We calculate the defect formation energy and maximum shift of a host atom of 10 hydrogen interstitials in crystals that contain nitrogen. We use MACE-MPA-0 and run the calculations in MACE 0.3.16. The table below shows the results.

```
crystal	crystal structure	defect	defect formation energy (eV)	max. shift of a host atom (Å)
YSc4N5	R-3m	H interstitial, cell of 31 atoms	0.335	0.12
ZnSnN2	P-6m2	H interstitial, cell of 33 atoms	-0.088	0.59
SiGe4SnN8	R3m	H interstitial, cell of 29 atoms	0.732	0.37
Li2AlAgN2	Pmn2_1	H interstitial, cell of 25 atoms	-0.501	0.50
Zr7HfN8	C2/m	H interstitial, cell of 33 atoms	0.851	0.13
TaWN2	Pmm2	H interstitial, cell of 25 atoms	0.734	0.08
Al5GaN6	R3	H interstitial, cell of 49 atoms	1.538	0.53
Ta4NbN5	P-6m2	H interstitial, cell of 41 atoms	0.540	0.04
LiMgN	Pnma	H interstitial, cell of 25 atoms	0.141	0.30
YN	rock salt	H interstitial, cell of 33 atoms	0.279	0.12
```

The maximum shift of a host atom neither rises nor falls in any clear way with the defect formation energy here. The H interstitial in ZnSnN2 has the largest maximum shift of a host atom in the table, at 0.59 Å. The H interstitial in Ta4NbN5 has the smallest, at 0.04 Å. The H interstitial in SiGe4SnN8 and the H interstitial in TaWN2 have nearly the same defect formation energy, 0.732 eV and 0.734 eV. Their maximum shift of a host atom differs clearly: 0.37 Å against 0.08 Å. We treat the defects as neutral. The energies refer to atoms exchanged with the pure elements.